### A look at gap between filled and empty levels, maximum atomic spin moment, distance to the site's neighbours and change in volume per atom in point defects in crystals that contain lanthanum

For 13 point defects in crystals that contain lanthanum, we calculated the gap between filled and empty levels, maximum atomic spin moment, distance to the site's neighbours and change in volume per atom. The calculations used PBE and were carried out in the unnamed plane-wave code.

<table>
<tr><th>crystal</th><th>crystal structure</th><th>defect</th><th>gap between filled and empty levels (eV)</th><th>max. spin moment of an atom (μB)</th><th>mean distance to neighbours (Å)</th><th>change in volume (%)</th></tr>
<tr><td>La2Lu2Y2O9</td><td>P3m1</td><td>Cl-doped, cell of 45 atoms</td><td>0.61</td><td>0.077</td><td>2.8147</td><td>5.8</td></tr>
<tr><td>LaYAl2O6</td><td>Imm2</td><td>Cd-doped, cell of 40 atoms</td><td>0.00</td><td>0.102</td><td>2.1677</td><td>4.4</td></tr>
<tr><td>LaPO4</td><td>I4_1/amd</td><td>Cl-doped, cell of 36 atoms</td><td>1.17</td><td>0.121</td><td>2.5356</td><td>3.5</td></tr>
<tr><td>Ba2LaSbO6</td><td>R-3</td><td>P-doped, cell of 40 atoms</td><td>0.36</td><td>0.337</td><td>2.3822</td><td>3.3</td></tr>
<tr><td>LaNbO4</td><td>I4_1/a</td><td>Sn-doped, cell of 24 atoms</td><td>0.00</td><td>0.111</td><td>1.9924</td><td>0.7</td></tr>
<tr><td>LaCuO2</td><td>R-3m</td><td>12.5% Zn</td><td>0.00</td><td>0.093</td><td>1.8736</td><td>0.6</td></tr>
<tr><td>LaGd3O6</td><td>Pm</td><td>N-doped, cell of 30 atoms</td><td>0.49</td><td>6.790</td><td>2.8625</td><td>0.5</td></tr>
<tr><td>La2O3</td><td>P-3m1</td><td>N-doped, cell of 30 atoms</td><td>0.00</td><td>0.577</td><td>2.4306</td><td>0.3</td></tr>
<tr><td>La2LuYO6</td><td>Pm</td><td>N-doped, cell of 40 atoms</td><td>0.55</td><td>0.677</td><td>2.6301</td><td>0.3</td></tr>
<tr><td>LaInCu2O4</td><td>C2/m</td><td>12.5% N, +2% biaxial strain in the (001) plane</td><td>0.21</td><td>0.308</td><td>1.7817</td><td>-0.1</td></tr>
<tr><td>La2Ti2O7</td><td>Fd-3m</td><td>Ce-doped, cell of 44 atoms</td><td>0.00</td><td>0.768</td><td>2.2168</td><td>-0.3</td></tr>
<tr><td>LaYTa2O8</td><td>C2</td><td>Zr-doped, cell of 48 atoms</td><td>0.05</td><td>0.296</td><td>2.3297</td><td>-1.1</td></tr>
<tr><td>La4Ti3O12</td><td>R-3</td><td>Hf-doped, cell of 38 atoms</td><td>0.00</td><td>0.235</td><td>2.1383</td><td>-1.4</td></tr>
</table>

- The distance to the site's neighbours and the gap between filled and empty levels mostly move together. A larger distance to the site's neighbours usually comes with a larger gap between filled and empty levels.
- N-doped La2O3 and LaInCu2O4 with 12.5% N go against this tendency. N-doped La2O3 has the larger distance to the site's neighbours, 2.4306 Å against 1.7817 Å. Yet its gap between filled and empty levels is smaller, 0.00 eV against 0.21 eV.
- A similar case involves N-doped LaGd3O6 and Cl-doped LaPO4. Here N-doped LaGd3O6 has the larger distance to the site's neighbours of the two, 2.8625 Å compared with 2.5356 Å. But its gap between filled and empty levels, 0.49 eV, is smaller than the 1.17 eV found for Cl-doped LaPO4.